Recorded below are the lattice parameter a, effective electron mass and effective hole mass of 9 crystals of space group P31m that contain phosphorus. Every value was calculated with PBE using VASP.

| crystal | a (Å) | electron mass (mₑ) | hole mass (mₑ) |
|---|---|---|---|
| Al2GaIn3As3P3 | 7.12 | 0.060 | 0.12 |
| AlIn5P6 | 7.19 | 0.076 | 0.19 |
| AlGa2In3P6 | 7.00 | 0.108 | 0.22 |
| Ca3Zn6BiAs3P2 | 7.30 | 0.142 | 0.15 |
| Al3GaIn2P5N | 6.68 | 0.177 | 0.27 |
| AlGa2B3P3N3 | 5.54 | 0.262 | 0.42 |
| Al6AsP5 | 6.77 | 0.326 | 0.41 |
| Al5InP6 | 6.81 | 0.340 | 0.40 |
| Al5GaAs3P3 | 6.87 | 0.347 | 0.31 |

Ca3Zn6BiAs3P2 shows the largest lattice parameter a in the table (7.30 Å), AlGa2B3P3N3 the smallest (5.54 Å). The effective hole mass and the lattice parameter a broadly run against each other: crystals whose effective hole mass is larger mostly have a smaller lattice parameter a. A departure from this is found for Al5InP6 and Al3GaIn2P5N. Although the effective hole mass of Al5InP6 is larger (0.40 mₑ versus 0.27 mₑ), its lattice parameter a is larger (6.81 Å versus 6.68 Å).